This table contains calculated defect formation energy and outward shift of the neighbours for 12 point defects in crystals that contain niobium. Method: LDA. Code: VASP 6.6.1.

```
crystal     crystal structure                                                      defect  defect formation energy (eV)  mean outward shift of neighbours (Å)
Ti3NbAl2C2               P3m1  Al-on-C antisite (next to 3 Nb and 3 Ti), cell of 32 atoms                           6.2                                 0.213
Hf2TiNbO8                Pmmm                  Hf vacancy (site 1 of 2), cell of 35 atoms                           9.2                                 0.180
TaNbN2                  P-6m2                                Nb vacancy, cell of 35 atoms                           4.0                                 0.104
Ta3Nb2C5                 C2/m                   C vacancy (site 2 of 3), cell of 29 atoms                           0.4                                 0.077
TaNbC                    P2/m                                Ta vacancy, cell of 23 atoms                           5.3                                 0.072
Ta2NbN3                   P-6                  Ta vacancy (6-fold site), cell of 35 atoms                           4.6                                 0.070
NbAlN2                   R-3m                                 N vacancy, cell of 27 atoms                           3.7                                 0.048
HfNbCN                    R3m                         Nb-on-Hf antisite, cell of 28 atoms                           1.2                                -0.007
Ta2NbAl9                 C2/m                                Ta vacancy, cell of 35 atoms                           2.0                                -0.026
NbAlRu2                P4/mmm                                Ru vacancy, cell of 31 atoms                           2.4                                -0.035
Nb3Ga3N8                  P-6                  N vacancy (next to 3 Ga), cell of 27 atoms                           2.1                                -0.124
NbSiC2                   P3m1                  C vacancy (next to 4 Nb), cell of 31 atoms                           0.3                                -0.197
```

The table shows a broad positive relation between outward shift of the neighbours and defect formation energy: a larger outward shift of the neighbours usually accompanies a higher defect formation energy. A deviation: the C vacancy in Ta3Nb2C5 has outward shift of the neighbours 0.077 Å and defect formation energy 0.4 eV, while the Ru vacancy in NbAlRu2 has outward shift of the neighbours -0.035 Å and defect formation energy 2.4 eV. Although the outward shift of the neighbours of the C vacancy in Ta3Nb2C5 is larger, its defect formation energy is lower. The defects are neutral. Their energies refer to atoms exchanged with the pure elements.